Scope: 8 crystals of space group Im-3m. Quantities: degree of spin polarisation near the Fermi level, density of states near the Fermi level and maximum atomic spin moment. All were calculated with r2SCAN in the unnamed plane-wave code.

```
crystal   degree of spin polarisation (%)  DOS within 0.2 eV of the Fermi level (states/eV per atom)  max. spin moment of an atom (μB)
Mn3AlNi4                             41.6                                                        0.5                              3.77
Mn3AlCo4                             80.1                                                        0.5                              2.97
Mn3AlPt4                             16.2                                                        0.5                              4.10
MnNi4Ge3                              1.0                                                        0.4                              3.87
HfAl3Co4                             66.8                                                        0.4                              0.51
Al3FeCo4                             78.7                                                        0.4                              2.85
Au7Mo                                44.0                                                        0.3                              2.82
TiAl3Co4                             93.7                                                        0.3                              0.53
```

Mn3AlPt4 has the largest maximum atomic spin moment in the table, at 4.10 μB. HfAl3Co4 has the smallest, at 0.51 μB. In most cases, a higher degree of spin polarisation near the Fermi level goes with a smaller maximum atomic spin moment. Compare Mn3AlCo4 and HfAl3Co4. Degree of spin polarisation near the Fermi level: 80.1 % and 66.8 %. Maximum atomic spin moment: 2.97 μB and 0.51 μB. So Mn3AlCo4 has the higher degree of spin polarisation near the Fermi level but the larger maximum atomic spin moment. Grouped by whether they contain manganese: mean maximum atomic spin moment is 3.68 μB for the 4 that do and 1.68 μB for those that do not.